**Table of volume per atom, formation energy and density for crystals that contain sulfur**

Scope: 9 crystals that contain sulfur. Quantities: volume per atom, formation energy and density. Method: PBE+D3(BJ), run in VASP. Mean atomic mass is derived from the formula, not from the calculations.

```
crystal     structure  volume per atom (Å³)  mean atomic mass (u)  formation energy (eV/atom)  density (g/cm³)
HfTi2WS8        P-6m2                 18.83                    60                      -1.197             5.25
TiMoS4             Cm                 17.32                    45                      -1.073             4.35
ZrSnS4           P2/m                 22.30                    56                      -1.027             4.20
TiTeS           P-3m1                 22.24                    69                      -0.953             5.17
TiSn4S10         C2/m                 21.77                    56                      -0.668             4.29
NbBiSe2S2          Pm                 24.25                    87                      -0.606             5.98
Mo4Te2Se5S       P3m1                 20.42                    89                      -0.593             7.22
Pt2Se3S           P-1                 19.22                   110                      -0.394             9.49
InAs3Se3S3        R3m                 21.64                    67                      -0.233             5.16
```

The density ranges from 4.20 g/cm³ for ZrSnS4 to 9.49 g/cm³ for Pt2Se3S. As a rule, the mean atomic mass is higher for the crystals whose density is higher. The tendency does not hold for TiMoS4 and ZrSnS4. Although TiMoS4 has the higher density, 4.35 g/cm³ against 4.20 g/cm³, its mean atomic mass of 45 u is lower than the 56 u of ZrSnS4. The lower density of ZrSnS4 compared with TiMoS4, despite heavier atoms, follows from a larger volume per atom: 22.30 Å³ against 17.32 Å³. Density is the ratio of mean atomic mass to volume per atom. Averaged over the 4 crystals that contain selenium, the density is 6.96 g/cm³. Over the remaining crystals it is 4.65 g/cm³.